Calculated values: density, mean nearest-neighbour distance and formation energy of crystals that contain copper

For 14 crystals that contain copper, the table gives the density, mean nearest-neighbour distance and formation energy as calculated with PET-MAD-S 1.6+D3(BJ) in UPET. The mean atomic mass follows from the formula and is not a calculated result.

<table>
<tr><th>crystal</th><th>density (g/cm³)</th><th>mean nearest-neighbour distance (Å)</th><th>formation energy (eV/atom)</th><th>mean atomic mass (u)</th></tr>
<tr><td>CaCu2SiSeS3 (Cm)</td><td>3.89</td><td>2.2573</td><td>-1.014</td><td>46.3</td></tr>
<tr><td>CuBiCl4 (C2/m)</td><td>4.61</td><td>2.6208</td><td>-0.919</td><td>69.1</td></tr>
<tr><td>AlCuSeS (P-4)</td><td>4.27</td><td>2.3130</td><td>-0.872</td><td>50.4</td></tr>
<tr><td>GaCd2CuS4 (I-42m)</td><td>4.70</td><td>2.3531</td><td>-0.794</td><td>60.8</td></tr>
<tr><td>Al2Cu2TeSeS2 (P1)</td><td>4.50</td><td>2.3415</td><td>-0.760</td><td>56.5</td></tr>
<tr><td>GaInCu2S4 (I-42m)</td><td>4.68</td><td>2.3106</td><td>-0.733</td><td>55.0</td></tr>
<tr><td>ZnCu2SiSeS3 (Cm)</td><td>4.48</td><td>2.2166</td><td>-0.670</td><td>49.5</td></tr>
<tr><td>In2Cu2SeS3 (C2)</td><td>5.11</td><td>2.3498</td><td>-0.649</td><td>66.5</td></tr>
<tr><td>Al2Cu2TeSe3 (C2)</td><td>5.01</td><td>2.4235</td><td>-0.637</td><td>68.2</td></tr>
<tr><td>CuCl (P4_2/ncm)</td><td>3.97</td><td>2.1373</td><td>-0.540</td><td>49.5</td></tr>
<tr><td>Cu2ZnSnSe4 (I-42m)</td><td>5.72</td><td>2.4253</td><td>-0.459</td><td>78.4</td></tr>
<tr><td>CuBr (P6_3/mmc)</td><td>5.60</td><td>2.3653</td><td>-0.380</td><td>71.7</td></tr>
<tr><td>Ga2CuAgTe3Se (P1)</td><td>5.93</td><td>2.5105</td><td>-0.321</td><td>96.6</td></tr>
<tr><td>CuC2N3 (Cmcm)</td><td>2.72</td><td>1.2892</td><td>0.284</td><td>21.6</td></tr>
</table>

The density ranges from 2.72 g/cm³ for CuC2N3 to 5.93 g/cm³ for Ga2CuAgTe3Se. As a tendency, a higher density is found together with a higher mean atomic mass.

One exception is CuBiCl4, whose mean atomic mass (69.1 u) is higher than that of GaCd2CuS4 (60.8 u) while its density (4.61 g/cm³) is lower than that of GaCd2CuS4 (4.70 g/cm³). Densities were obtained by dividing the mean atomic mass (u) by the volume per atom (Å³) and multiplying by 1.6605 to convert to g/cm³.